The table lists the densities of states near the Fermi level of 10 crystals that contain antimony, calculated with MS2 in GPAW. The crystal structures had been relaxed with PBE before these calculations. The mean atomic masses were not computed but derived from the formulas.

| crystal | mean atomic mass (u) | DOS within 0.2 eV of the Fermi level (states/eV per atom) |
|---|---|---|
| Ga2SbAsP2 (Imm2) | 66.35 | 0.132 |
| GaBSb2 (R3m) | 81.01 | 0.037 |
| Ga2SbAs (R3m) | 84.03 | 0.016 |
| GaB2Sb2As (P3m1) | 68.30 | 0.159 |
| Ga2Tl2SbAsP2 (Pmm2) | 100.85 | 0.062 |
| Y2Ni3SbCl (R3m) | 73.01 | 0.636 |
| AlGa2SbN2 (P3m1) | 52.70 | 0.180 |
| Au2Sb (P4/nmm) | 171.90 | 0.440 |
| Cu2Sb (P4/nmm) | 82.95 | 0.307 |
| LaSb (rock salt) | 130.34 | 0.127 |

No crystal in the table exceeds the density of states near the Fermi level of Y2Ni3SbCl, 0.636 states/eV per atom, and none falls below that of Ga2SbAs, 0.016 states/eV per atom. Knowing the mean atomic mass of a crystal in this table says little about its density of states near the Fermi level.